# Calculated Fermi velocity, maximum atomic spin moment and degree of spin polarisation near the Fermi level for crystals of two elements

We run LAK calculations in VASP on 8 crystals of two elements and collect their Fermi velocity, maximum atomic spin moment and degree of spin polarisation near the Fermi level in the table below. The mean atomic mass in the table doesn't come from the calculations. We get it straight from the formula.

```
crystal,mean Fermi velocity (×10⁵ m/s),max. spin moment of an atom (μB),degree of spin polarisation (%),mean atomic mass (u)
GaNi3 (Cu3Au type),3.192,0.43,43.28,61.5
Ni3Pt (Cu3Au type),2.848,1.00,76.06,92.8
CoNi3 (Cu3Au type),2.243,2.11,85.00,58.8
FeNi (CsCl type),2.701,3.24,79.76,57.3
FeNi3 (Cu3Au type),3.890,3.31,55.53,58.0
FePd3 (Cu3Au type),4.227,3.59,52.71,93.8
Mn3Si (Cu3Au type),3.402,3.64,54.94,48.2
Mn3Pt (Cu3Au type),3.349,4.05,68.25,90.0
```

Of all these crystals, CoNi3 shows the lowest Fermi velocity at 2.243 ×10⁵ m/s, while FePd3 reaches 4.227 ×10⁵ m/s, the highest Fermi velocity here. When the Fermi velocity goes up, the degree of spin polarisation near the Fermi level mostly goes down. Compare FeNi3 with GaNi3. With 3.890 ×10⁵ m/s against 3.192 ×10⁵ m/s, FeNi3 has the higher Fermi velocity, yet its degree of spin polarisation near the Fermi level of 55.53 % comes out higher than the 43.28 % we find for GaNi3. If we split the table, the 5 crystals that contain nickel average 2.975 ×10⁵ m/s in Fermi velocity, while the rest average 3.659 ×10⁵ m/s.